Crystals that contain antimony: density, volume per atom and band gap

This table holds calculated values of the density, volume per atom and band gap for 8 crystals that contain antimony. The calculations were done in the unnamed plane-wave code at the r2SCAN+rVV10 level. Unlike the other columns, the mean atomic mass needs no calculation of the crystal. The formula fixes it.

| crystal | structure | density (g/cm³) | volume per atom (Å³) | mean atomic mass (u) | band gap (eV) |
|---|---|---|---|---|---|
| Ga3B2Sb5 | R3m | 5.79 | 24.10 | 84.0 | 0.00 |
| Ga3Sb2As3N4 | P3m1 | 5.92 | 17.13 | 61.1 | 0.00 |
| Al4In2Sb3N3 | P3m1 | 5.53 | 18.63 | 62.1 | 0.00 |
| NbSb5O6 | I4/mmm | 6.77 | 16.30 | 66.5 | 0.00 |
| GaBSb2 | P-6m2 | 4.82 | 27.92 | 81.0 | 0.00 |
| CaCd2Sb2 | P-3m1 | 5.94 | 28.43 | 101.7 | 0.56 |
| GaPb2SbO6 | P4/mmm | 9.40 | 12.40 | 70.2 | 1.45 |
| SbBr3 | C2/m | 4.46 | 33.64 | 90.4 | 2.42 |

Crystals with a higher density mostly have a smaller volume per atom, although this is a tendency rather than a strict rule. Compare CaCd2Sb2 with Al4In2Sb3N3. Although the density of CaCd2Sb2 (5.94 g/cm³) is higher than that of Al4In2Sb3N3 (5.53 g/cm³), the volume per atom of CaCd2Sb2 (28.43 Å³) is larger than that of Al4In2Sb3N3 (18.63 Å³). The higher density of CaCd2Sb2 comes entirely from the mass of its atoms. Their mean atomic mass is 101.7 u, whereas for Al4In2Sb3N3 it is 62.1 u, and this difference is large enough to offset the larger volume per atom of CaCd2Sb2. The highest density in the table belongs to GaPb2SbO6 (9.40 g/cm³). The lowest density belongs to SbBr3 (4.46 g/cm³).